**Crystals of space group P3m1: elastic constant C33 and shear modulus**

We report here the elastic constant C33 and shear modulus of 8 crystals of space group P3m1, each calculated with Stillinger-Weber in LAMMPS.

```
crystal     C33 (GPa)  shear modulus (GPa)
Zn3Cd5SeS7        131                   38
Cd3Hg3SeS5        110                   30
Zn2CdHgSe4         91                   27
Cd3Te2S            87                   24
Cd2Hg2SeS3        108                   30
ZnCd3Te4           74                   20
CdHg2Te3           68                   16
Zn4Hg4SeS7        128                   29
```

Of all entries, Zn3Cd5SeS7 has the highest elastic constant C33 (131 GPa) and CdHg2Te3 the lowest (68 GPa). Crystals with a higher shear modulus tend to have a higher elastic constant C33 as well. One departure from this trend involves Cd2Hg2SeS3 and Zn4Hg4SeS7: although the shear modulus of Cd2Hg2SeS3 is higher (30 GPa versus 29 GPa), its elastic constant C33, 108 GPa, is lower than that of Zn4Hg4SeS7, 128 GPa. The 5 crystals that contain selenium have a mean elastic constant C33 of 114 GPa, compared with 76 GPa for the rest.

Some of these crystals exist only on paper, and calculations of this kind cannot tell whether all of them can be made.